# Volume per atom and density of states near the Fermi level of crystals of four elements

This table holds 18 crystals of four elements. Each row gives the volume per atom and density of states near the Fermi level, calculated with r2SCAN+rVV10 in the unnamed plane-wave code.

| crystal | volume per atom (Å³) | DOS within 0.2 eV of the Fermi level (states/eV per atom) |
|---|---|---|
| InGe2SbTe5 (P3m1) | 29.7 | 0.276 |
| AlCu2AgTe4 (I-42m) | 27.2 | 0.622 |
| HfTiTe2Se2 (P3m1) | 26.6 | 0.271 |
| HfWTe2Se2 (P3m1) | 25.4 | 0.259 |
| LaZnSbS (P4/nmm) | 25.0 | 0.103 |
| Ge2TeSe2S (P3m1) | 23.3 | 0.398 |
| InNi4Sn2Sb (I4/mmm) | 17.5 | 0.615 |
| HfTiSi2Ge2 (F222) | 15.8 | 0.327 |
| Ba2TaBiO6 (P4/mmm) | 15.7 | 0.087 |
| PdPtSiGe (Pmn2_1) | 15.5 | 0.241 |
| AlBTeC (P3m1) | 15.2 | 0.253 |
| NiCuAgSn (R3m) | 14.9 | 0.395 |
| Al3GaSbN3 (P3m1) | 14.4 | 0.130 |
| SrLaZr2O6 (I-42m) | 13.8 | 0.353 |
| Ti2CoNi2Si4 (P3m1) | 13.7 | 0.281 |
| Li2MnCoP2 (P-4m2) | 13.1 | 0.484 |
| Al3NiCuRh (Amm2) | 13.0 | 0.341 |
| SrLaTi2O6 (I-42m) | 11.9 | 0.279 |

The volume per atom neither rises nor falls in any clear way with the density of states near the Fermi level here. The mean density of states near the Fermi level is 0.453 states/eV per atom for the 3 crystals that contain copper and 0.290 states/eV per atom for all others. Ba2TaBiO6 shows the lowest density of states near the Fermi level, 0.087 states/eV per atom. AlCu2AgTe4 shows the highest, 0.622 states/eV per atom.

Not every crystal here is known to be makeable. These calculations do not settle that, and some crystals exist only on paper.